Calculated maximum atomic spin moment and band gap of crystals that contain oxygen

The table lists the maximum atomic spin moment and band gap of 6 crystals that contain oxygen, calculated with HSE06 in VASP. Before these calculations, the structures had been relaxed using PBE. The column for mean atomic mass reflects only the formula of each crystal, not any calculated property.

| crystal | mean atomic mass (u) | max. spin moment of an atom (μB) | band gap (eV) |
|---|---|---|---|
| RuPbO3 (cubic perovskite) | 71 | 1.359 | 0.00 |
| NdClO (Cmme) | 65 | 2.831 | 4.70 |
| GdGaO3 (R-3c) | 55 | 6.852 | 5.26 |
| MoO2 (P4_2/mnm) | 43 | 1.963 | 0.00 |
| SrMnO3 (P6_3/mmc) | 38 | 2.960 | 2.70 |
| MnH4BrClO2 (Cm) | 23 | 4.600 | 4.60 |

In most pairs of crystals, the one whose band gap is larger also has the larger maximum atomic spin moment. NdClO has a larger band gap than SrMnO3 (4.70 eV against 2.70 eV), yet its maximum atomic spin moment is smaller, at 2.831 μB against 2.960 μB.